## Bulk modulus and lattice parameter a of crystals of space group P-6m2 that contain nitrogen

The table lists the bulk modulus and lattice parameter a of 17 crystals of space group P-6m2 that contain nitrogen, calculated with PBEsol in Quantum ESPRESSO. Mean atomic masses are taken from the formulae, not from the calculations.

| crystal | mean atomic mass (u) | bulk modulus (GPa) | a (Å) |
|---|---|---|---|
| V2SiS2N2 | 32 | 203 | 2.990 |
| TiNbN2 | 42 | 304 | 2.936 |
| ScV2BrN2 | 42 | 164 | 3.068 |
| VMo3N4 | 49 | 375 | 2.812 |
| Zr3MoN4 | 53 | 282 | 3.077 |
| Nb3MoN4 | 54 | 350 | 2.944 |
| TaVN2 | 65 | 351 | 2.837 |
| ZrHfN2 | 74 | 275 | 3.143 |
| TiTa2CN2 | 75 | 312 | 2.946 |
| TaNbN2 | 75 | 353 | 2.951 |
| Ta2VN3 | 76 | 353 | 2.869 |
| VW3N4 | 82 | 394 | 2.820 |
| Ta2NbCN2 | 82 | 335 | 2.960 |
| Ta2NbN3 | 83 | 354 | 2.895 |
| Ta2MoN3 | 83 | 363 | 2.907 |
| W2MoN3 | 84 | 385 | 2.845 |
| TaW2N3 | 98 | 393 | 2.875 |

Of all the entries, VW3N4 has the highest bulk modulus, at 394 GPa. The lowest bulk modulus, 164 GPa, is found for ScV2BrN2. Where the lattice parameter a is larger, the bulk modulus is mostly lower. Ta2MoN3 and TaVN2 run against this: Ta2MoN3 has the larger lattice parameter a (2.907 Å against 2.837 Å), yet its bulk modulus is higher, 363 GPa against 351 GPa.